This table gives calculated maximum zone-centre phonon frequency without LO shift and density of states near the Fermi level for 9 crystals that contain titanium. The method is PBE, and the calculations were done in VASP.

| crystal | structure | max. phonon at Γ, no LO shift (cm⁻¹) | DOS within 0.2 eV of the Fermi level (states/eV per atom) |
|---|---|---|---|
| TiH | P4_2/mmc | 1419 | 0.590 |
| Ti2PBr | P-6m2 | 369 | 0.623 |
| TiPtSi2 | P4/mmm | 341 | 0.595 |
| TiMo3 | Cmmm | 248 | 0.903 |
| TiW | CsCl type | 239 | 1.688 |
| HfTiSi | half-Heusler | 229 | 2.352 |
| ZrTi | CsCl type | 194 | 2.193 |
| TiAg | CsCl type | 170 | 0.903 |
| LaTiPt2 | Heusler | 151 | 1.336 |

The density of states near the Fermi level ranges from 0.590 states/eV per atom for TiH to 2.352 states/eV per atom for HfTiSi. As a rule here, the density of states near the Fermi level is lower in crystals whose maximum zone-centre phonon frequency without LO shift is higher. HfTiSi and LaTiPt2 go against this. Although HfTiSi has the higher maximum zone-centre phonon frequency without LO shift of the two (229 cm⁻¹ and 151 cm⁻¹), its density of states near the Fermi level of 2.352 states/eV per atom is higher than the 1.336 states/eV per atom of LaTiPt2.